# The maximum atomic spin moment and maximum gap near the Fermi level of point defects in crystals that contain yttrium

Here we turn to 12 point defects in crystals that contain yttrium. Their maximum atomic spin moment and maximum gap near the Fermi level, as calculated with r2SCAN in the unnamed plane-wave code, are listed in the table that follows. All crystal structures had first been relaxed with PBE, and the calculations were then carried out on those structures.

| crystal | crystal structure | defect | max. spin moment of an atom (μB) | max. gap near the Fermi level (eV) |
|---|---|---|---|---|
| Y2O3 | C2/m | Y vacancy (site 2 of 3), cell of 29 atoms | 0.7 | 3.843 |
| YGa9In2N12 | P1 | Ga vacancy (site 4 of 9), cell of 23 atoms | 0.6 | 0.516 |
| YGaIn2O6 | R3 | In vacancy (site 1 of 2), cell of 39 atoms | 0.6 | 1.833 |
| YTaO4 | P2/c | Y vacancy, cell of 23 atoms | 0.5 | 3.049 |
| LaYTa2O8 | C2 | Zr-doped, cell of 48 atoms | 0.3 | 4.080 |
| YAlGaN3 | Cm | Zn-doped, cell of 36 atoms | 0.3 | 2.629 |
| YSc2Al3N6 | Cm | Al vacancy (6-fold site), cell of 23 atoms | 0.3 | 0.943 |
| LaYAl2O6 | Imm2 | Cd-doped, cell of 40 atoms | 0.1 | 4.394 |
| Y2AlGa2InN6 | P1 | N vacancy (site 6 of 6), cell of 35 atoms | 0.1 | 1.344 |
| Y2Sc3InN6 | Pm | N vacancy (site 6 of 6), cell of 35 atoms | 0.1 | 0.981 |
| Y2Al2GaInN6 | P1 | N vacancy (site 1 of 6), cell of 35 atoms | 0.1 | 1.838 |
| Y2P3H6F3 | P321 | P interstitial, cell of 43 atoms | 0.1 | 1.984 |

Within this set of crystals, the maximum gap near the Fermi level and the maximum atomic spin moment vary without any clear connection between them. The crystals the In vacancy in YGaIn2O6 and the N vacancy in Y2Al2GaInN6 have nearly the same maximum gap near the Fermi level, 1.833 eV and 1.838 eV, yet their maximum atomic spin moment differs clearly, at 0.6 μB for the In vacancy in YGaIn2O6 and 0.1 μB for the N vacancy in Y2Al2GaInN6. Of the crystals in the table, Cd-doped LaYAl2O6 has the largest maximum gap near the Fermi level, 4.394 eV, and the Ga vacancy in YGa9In2N12 the smallest, 0.516 eV.